Calculations with PET-OMat-S in UPET gave the mean nearest-neighbour distance and surface energy of 11 films with (110) faces. These values are collected in the table.

| crystal | crystal structure | film | mean nearest-neighbour distance (Å) | surface energy (J/m²) |
|---|---|---|---|---|
| Fe5Co2(110) | C2/m | 11.5 Å | 2.424 | 2.6 |
| Co(110) | fcc | 7.5 Å | 2.391 | 2.5 |
| AlN(110) | zinc blende | 13.8 Å | 1.873 | 2.3 |
| HfTiSi4(110) | F222 | 6.4 Å | 2.506 | 2.0 |
| Al2CoCu(110) | P4/mmm | 6.1 Å | 2.470 | 1.5 |
| ZnCu(110) | CsCl type | 4.2 Å | 2.578 | 1.1 |
| YSb(110) | rock salt | 10.8 Å | 3.055 | 1.0 |
| NiPtGe2(110) | Pmc2_1 | 12.4 Å | 2.408 | 0.9 |
| In(110) | I4/mmm | 21.9 Å | 3.315 | 0.3 |
| ZnCdSb4(110) | F222 | 4.6 Å | 2.777 | 0.3 |
| AlGeAsSe(110) | P4/mmm | 16.4 Å | 2.623 | 0.2 |

Where the mean nearest-neighbour distance is larger, the surface energy is mostly lower. HfTiSi4(110) is an exception. Its mean nearest-neighbour distance is larger than that of NiPtGe2(110), 2.506 Å against 2.408 Å. Yet its surface energy is higher, 2.0 J/m² against 0.9 J/m².

With 2.391 Å and 2.408 Å, the mean nearest-neighbour distance of Co(110) and NiPtGe2(110) is nearly the same. The surface energy of Co(110) is 2.5 J/m², that of NiPtGe2(110) is 0.9 J/m². For In(110), the mean nearest-neighbour distance is 3.315 Å. No other crystal here reaches that. At the other end stands AlN(110), with 1.873 Å.